Calculations with Quantum ESPRESSO 7.5 at the PBEsol level yielded the elastic constant C11, Poisson's ratio and Drude plasma energy reported below for 6 crystals of three elements.

\begin{tabular}{lrrrr}
\hline
crystal & structure & C11 (GPa) & Poisson's ratio & Drude plasma energy (eV) \\
\hline
LiAl2Pd & Heusler & 150.9 & 0.273 & 7.130 \\
SrAl2Si2 & P-3m1 & 129.8 & 0.242 & 2.086 \\
LiGa2Ir & Heusler & 158.8 & 0.360 & 7.444 \\
CoRuSi2 & P4/mmm & 391.1 & 0.344 & 4.538 \\
AlCuIr & half-Heusler & 187.4 & 0.476 & 4.587 \\
TiMoN2 & P-6m2 & 614.7 & 0.220 & 2.192 \\
\hline
\end{tabular}

Among the crystals in the table, AlCuIr has the highest Poisson's ratio (0.476), whereas TiMoN2 has the lowest (0.220). In general, a higher Drude plasma energy goes along with a higher Poisson's ratio in this set. For LiAl2Pd and CoRuSi2 the tendency does not hold. With 7.130 eV, the Drude plasma energy of LiAl2Pd is higher than the 4.538 eV of CoRuSi2, yet its Poisson's ratio, 0.273, is lower than 0.344.